# Screening crystals that contain zirconium by elastic constant C33, minimum optical phonon frequency, density and longitudinal speed of sound

The elastic constant C33, minimum optical phonon frequency, density and longitudinal speed of sound shown below for 15 crystals that contain zirconium were calculated with PET-OMAD-S, with every run done in UPET.

```
crystal     structure  C33 (GPa)  min. optical phonon at Γ (cm⁻¹)  density (g/cm³)  longitudinal speed of sound (km/s)
ZrZnCu2Se4        I-4         83                               57             5.54                                3.96
Zr4AgAu        P4/mmm        122                               59             9.03                                4.02
ZrHfRu2Sb2        R3m        167                               62             9.72                                4.20
Zr2HfN3         P-6m2        455                               71             9.61                                6.68
Zr2TaGe2       P4/mbm        182                               90             9.45                                5.05
ZrHf3N4         P-6m2        468                               90            12.39                                5.97
Zr5CN4           R-3m        373                              105             7.27                                7.58
ZrHfMo4N6        P312        683                              122             9.79                                7.47
ZrHf4N5          I4/m        579                              123            12.69                                6.07
Zr2MoC2N         P3m1        411                              128             7.59                                7.72
ZrHfN2       I4_1/amd        562                              134            10.68                                6.48
ZrSiO          P4/nmm        396                              148             5.77                                7.49
ZrAlC2         P4/mmm        342                              161             5.13                                8.08
ZrVC2          P4/mmm        556                              229             6.37                                8.53
ZrS           WC type        289                              321             5.93                                6.71
```

At the two ends of the longitudinal speed of sound range stand ZrVC2, at the top with 8.53 km/s, and ZrZnCu2Se4, at the bottom with 3.96 km/s. There is a general trend for the longitudinal speed of sound and the minimum optical phonon frequency to rise together, although it does not hold for every crystal. The rule does not hold for every pair. Although Zr5CN4 has the higher longitudinal speed of sound (7.58 km/s, compared with 6.48 km/s for ZrHfN2), its minimum optical phonon frequency of 105 cm⁻¹ is lower than the 134 cm⁻¹ of ZrHfN2. It should be kept in mind that such calculations cannot tell us whether every one of these crystals can actually be made. Some are known only on paper.